Here are 8 crystals of space group R3m that contain fluorine with their volume per atom, formation energy and band gap. The values come from PBE+D3(BJ) calculations run in VASP.

| crystal | volume per atom (Å³) | formation energy (eV/atom) | band gap (eV) |
|---|---|---|---|
| InAuNF | 15.373 | -0.10 | 0.000 |
| InAgNF | 14.735 | -0.37 | 0.000 |
| LiBiNF | 14.424 | -1.03 | 1.448 |
| LiSbNF | 14.241 | -1.13 | 1.376 |
| InCuNF | 12.983 | -0.30 | 0.000 |
| LiAsNF | 12.146 | -1.16 | 1.459 |
| LiLaH2F2 | 11.989 | -2.08 | 2.556 |
| LiLuH2F2 | 11.539 | -2.00 | 3.969 |

Of all the crystals here, LiLaH2F2 has the lowest formation energy, -2.08 eV/atom, and InAuNF the highest, -0.10 eV/atom. As a rule, though with exceptions, the band gap is smaller where the formation energy is higher. LiBiNF and LiSbNF go against this. LiBiNF has the higher formation energy of the two (-1.03 eV/atom against -1.13 eV/atom), yet its band gap is larger: 1.448 eV against 1.376 eV. For the 3 crystals that contain indium, the formation energy averages -0.26 eV/atom. The others average -1.48 eV/atom. Going down the group in InCuNF -0.30 eV/atom, InAgNF -0.37 eV/atom, InAuNF -0.10 eV/atom, the formation energy doesn't move in one direction all the way.